Maximum zone-centre phonon frequency without LO shift, formation energy, longitudinal speed of sound and minimum optical phonon frequency for a set of crystals that contain titanium

The table lists 18 crystals that contain titanium with their maximum zone-centre phonon frequency without LO shift, formation energy, longitudinal speed of sound and minimum optical phonon frequency. All values were calculated with r2SCAN in the unnamed code.

```
crystal,"max. phonon at Γ, no LO shift (cm⁻¹)",formation energy (eV/atom),longitudinal speed of sound (km/s),min. optical phonon at Γ (cm⁻¹)
TiAlAg (P3m1),296.56,-0.04,5.25,70
TiTaMo (P3m1),217.34,-0.10,5.06,162
TiTaAlMo (P4mm),315.48,-0.31,5.55,137
TiTaSi2Ge2 (F222),365.33,-0.37,6.26,126
TiAl3 (I4/mmm),360.89,-0.45,8.46,206
TiMoC (I4_1md),696.90,-0.47,6.71,175
Ti2NbPt (Heusler),245.26,-0.58,5.18,166
Ti3Al2WC2 (P3m1),680.54,-0.69,7.41,88
TiAl2Rh (P4/mmm),395.16,-0.69,6.65,151
TiWN (P3m1),596.38,-0.85,6.41,164
TiTaMoP3 (P3m1),400.73,-0.95,6.64,137
Ti3SiN2 (Amm2),675.18,-1.12,7.11,122
ZrTi3N2 (Amm2),604.08,-1.41,8.11,75
ZrTi2NbN4 (P4mm),606.43,-1.70,8.73,147
Ti3NbN4 (P4/mmm),592.54,-1.73,9.42,153
TiInO3 (cubic perovskite),533.64,-2.28,7.06,-186
TiZnO3 (Pna2_1),777.08,-2.59,7.31,90
SrTiO3 (cubic perovskite),535.32,-3.46,8.30,-84
```

The longitudinal speed of sound is highest for Ti3NbN4 (9.42 km/s) and lowest for TiTaMo (5.06 km/s). The formation energy and the longitudinal speed of sound tend to move in opposite ways. A higher formation energy usually comes with a lower longitudinal speed of sound. Among the departures from this tendency is TiAl3. Its formation energy of -0.45 eV/atom exceeds the -0.95 eV/atom of TiTaMoP3, whereas its longitudinal speed of sound (8.46 km/s) is higher than the 6.64 km/s found for TiTaMoP3. TiTaSi2Ge2 and Ti2NbPt also break the trend. The formation energy of TiTaSi2Ge2 is higher, at -0.37 eV/atom against -0.58 eV/atom. But the longitudinal speed of sound of TiTaSi2Ge2 is higher, at 6.26 km/s against 5.18 km/s. Split the table in two. The 4 crystals that contain tantalum have a mean longitudinal speed of sound of 5.88 km/s. The remaining ones average 7.29 km/s. Read negative entries as imaginary frequencies. Where one appears, the structure is not stable in this form.